Films that contain selenium compared by mean nearest-neighbour distance and surface energy

Here we look at 7 films that contain selenium. For each one, the mean nearest-neighbour distance and surface energy were computed with SevenNet-l3i5, using SevenNet, and the results are collected in the table.

| crystal | crystal structure | film | mean nearest-neighbour distance (Å) | surface energy (J/m²) |
|---|---|---|---|---|
| Pb3TeSe2(100) | Immm | 12.8 Å | 2.9514 | 0.1 |
| Pb4SeS3(11-20) | R-3m | 10.7 Å | 2.8737 | 0.4 |
| Cr3Te2Se(11-20) | P-6m2 | 7.6 Å | 2.6740 | 0.3 |
| ZrSe2(100) | Pca2_1 | 10.0 Å | 2.6145 | 0.7 |
| Zn5TeSe3S(010) | Imm2 | 6.0 Å | 2.4191 | 0.3 |
| Mg3SeO2(11-20) | P-3m1 | 8.3 Å | 2.1701 | 0.4 |
| Al6SeC3S2(10-10) | P31m | 15.5 Å | 2.0256 | 0.9 |

There is a tendency here, though not a strict law. A larger mean nearest-neighbour distance generally goes with a lower surface energy. Pb4SeS3(11-20) and Zn5TeSe3S(010) run against this tendency. Pb4SeS3(11-20) has the larger mean nearest-neighbour distance of the two (2.8737 Å and 2.4191 Å), while its surface energy is higher (0.4 J/m² and 0.3 J/m²).